## Crystals of space group P-4m2 that contain silver and their calculated mean nearest-neighbour distance, formation energy and band gap

The table below lists the mean nearest-neighbour distance, formation energy and band gap of 10 crystals of space group P-4m2 that contain silver, all calculated with r2SCAN in VASP 6.6.1.

```
crystal	mean nearest-neighbour distance (Å)	formation energy (eV/atom)	band gap (eV)
YTaGa3Ag3	2.84	-0.093	0.000
La2InAgSb4	3.15	-0.763	0.000
In3AgSe2N2	2.35	-0.224	0.000
In3AgAs2Te2	2.70	-0.373	0.000
Ga3AgAs2Te2	2.55	-0.363	0.243
AlAgTe2	2.68	-0.409	1.056
Y3AgAs2Te2	2.81	-1.117	1.299
AlAgSe2	2.47	-0.705	1.305
Cs2K3AgTeO2	2.66	-1.117	1.451
AlAgS2	2.34	-0.885	2.089
```

- Going down the group in the series AlAgS2 2.089 eV, AlAgSe2 1.305 eV, AlAgTe2 1.056 eV, the band gap falls at each step.
- In general, a higher formation energy goes along with a smaller band gap in this set.
- This is not without exceptions. Ga3AgAs2Te2, whose formation energy of -0.363 eV/atom is higher than that of La2InAgSb4 (-0.763 eV/atom), has a band gap of 0.243 eV, which is larger than the 0.000 eV of La2InAgSb4.
- A mean band gap of 0.000 eV is found for the 3 crystals that contain indium, against 1.063 eV for all other entries.